The table lists the volume per atom, minimum direct gap and density of 6 crystals that contain titanium. All values were calculated with HSE06+D3 in VASP.

```
crystal     structure  volume per atom (Å³)  minimum direct gap (eV)  density (g/cm³)
Hf2TiSe5S        P3m1                24.045                    0.827            6.382
Hf2TiSe4S2       C2/m                23.539                    0.988            6.152
TiS3           P2_1/m                18.452                    1.078            3.241
TiAs2O6F2       P-3m1                14.254                    4.285            3.513
TiP2O6F2        P-3m1                12.907                    4.128            2.852
TiN2O6F2        P-3m1                11.032                    3.010            2.872
```

The minimum direct gap was largest for TiAs2O6F2 and smallest for Hf2TiSe5S, with values of 4.285 eV and 0.827 eV. In most pairs of crystals, the one with the larger minimum direct gap had the smaller volume per atom. Not every pair followed it. TiAs2O6F2 had a larger minimum direct gap than TiN2O6F2 (4.285 eV against 3.010 eV), but a volume per atom of 14.254 Å³, which was larger than the 11.032 Å³ of TiN2O6F2. Averaged over the 3 crystals that contain sulfur, the minimum direct gap was 0.964 eV. For the remaining crystals the mean was 3.808 eV.